**A table of point defects in crystals that contain fluorine: maximum atomic spin moment and gap between filled and empty levels**

What follows is a set of 6 point defects in crystals that contain fluorine, with the maximum atomic spin moment and gap between filled and empty levels of each worked out by calculation with HSE06@PBE in GPAW. The crystal structures had already been relaxed with PBE+D3(BJ) before these calculations were made.

| crystal | crystal structure | defect | max. spin moment of an atom (μB) | gap between filled and empty levels (eV) |
|---|---|---|---|---|
| PbF4 | I4/mmm | Pb vacancy, cell of 24 atoms | 0.787 | 3.2 |
| SbAsF6 | Pm | Si-doped, cell of 32 atoms | 0.349 | 3.2 |
| AsPN2F4 | Cm | C-doped, cell of 24 atoms | 0.244 | 2.5 |
| Mg3Cl5F | P3m1 | Cl interstitial, cell of 37 atoms | 0.249 | 2.2 |
| SbOF | Pnma | F vacancy, cell of 23 atoms | 0.275 | 1.5 |
| BiF5 | I4/m | F vacancy (1-fold site), cell of 23 atoms | 0.212 | 1.5 |

On the whole, crystals with a larger maximum atomic spin moment also have a larger gap between filled and empty levels, though the rule is not strict. One pair that breaks the pattern is the F vacancy in SbOF and C-doped AsPN2F4. Although the F vacancy in SbOF has a larger maximum atomic spin moment (0.275 μB, compared with 0.244 μB for C-doped AsPN2F4), its gap between filled and empty levels is smaller (1.5 eV, compared with 2.5 eV).